## Calculated net spin moments per atom of crystals that contain nitrogen

Using r2SCAN as implemented in VASP 6.6.1, the net spin moments per atom were computed for 14 crystals that contain nitrogen. The table summarizes these values. While the other quantities were calculated, the mean atomic mass is obtained simply from the formula.

```
crystal      structure  mean atomic mass (u)  net moment per atom (μB)
TaCrN2           P-3m1                 65.24                       0.7
TaCrN2            P3m1                 65.24                       0.4
TiSiN           I4_1md                 29.99                       0.3
Gd2BiN          P4/nmm                134.37                       3.5
Hf2Ru3N5        I4/mmm                 73.02                       0.2
GaFe3N           Pm-3m                 50.25                       1.2
K2SrNiN6O12       Fm-3                 22.75                       0.1
Nb2VN3            Immm                 46.46                       0.3
Mn3PtN           P-4m2                 74.78                       0.0
HfTi5Cr2N8      I4/mmm                 39.62                       0.3
Ta2Nb2CrN5       P-6m2                 66.97                       0.1
Co3PbN           Pm-3m                 79.60                       0.8
Zr6HfVN8          P2/m                 55.55                       0.1
Fe3RhN           Pm-3m                 56.89                       1.9
```

In this set, Gd2BiN stands at the top in net spin moment per atom, with 3.5 μB, and Mn3PtN at the bottom, with 0.0 μB. Knowing the net spin moment per atom of a crystal in this table does not allow a reliable guess at its mean atomic mass.

Calculations of this kind do not show whether all of these crystals can be made, and some of them exist only on paper.